Listed below are 14 films that contain iridium with their mean nearest-neighbour distance and surface energy. All values were computed with PBEsol using VASP 6.6.1.

| crystal | crystal structure | film | mean nearest-neighbour distance (Å) | surface energy (J/m²) |
|---|---|---|---|---|
| IrTe2(100) | C2/m | 10.0 Å | 2.578 | 0.71 |
| IrBi2(010) | P2_1/c | 13.6 Å | 2.679 | 0.93 |
| IrSbTe(100) | Pca2_1 | 6.4 Å | 2.579 | 1.08 |
| CoNiIrSi6(100) | I4mm | 5.7 Å | 2.295 | 1.68 |
| IrGe(001) | Pnma | 12.5 Å | 2.460 | 1.72 |
| NiIrGe2(100) | Pmn2_1 | 5.4 Å | 2.378 | 1.82 |
| Zr2Ir(101) | I4/mcm | 8.5 Å | 2.648 | 1.97 |
| Al3Rh2Ir(001) | C2/m | 12.6 Å | 2.531 | 2.02 |
| PdIrSi2(100) | Pmn2_1 | 7.0 Å | 2.346 | 2.09 |
| Al2CuIr(10-10) | P6_3mc | 3.6 Å | 2.417 | 2.29 |
| CuIr(11-20) | WC type | 8.0 Å | 2.525 | 2.50 |
| IrW(100) | Pmma | 6.7 Å | 2.654 | 3.10 |
| PtIr4(110) | I4/m | 4.3 Å | 2.588 | 3.45 |
| IrRe3(100) | I4/mmm | 7.7 Å | 2.591 | 3.93 |

The surface energy is highest for IrRe3(100) and lowest for IrTe2(100), at 3.93 J/m² and 0.71 J/m² respectively. The data show no systematic dependence of surface energy on mean nearest-neighbour distance.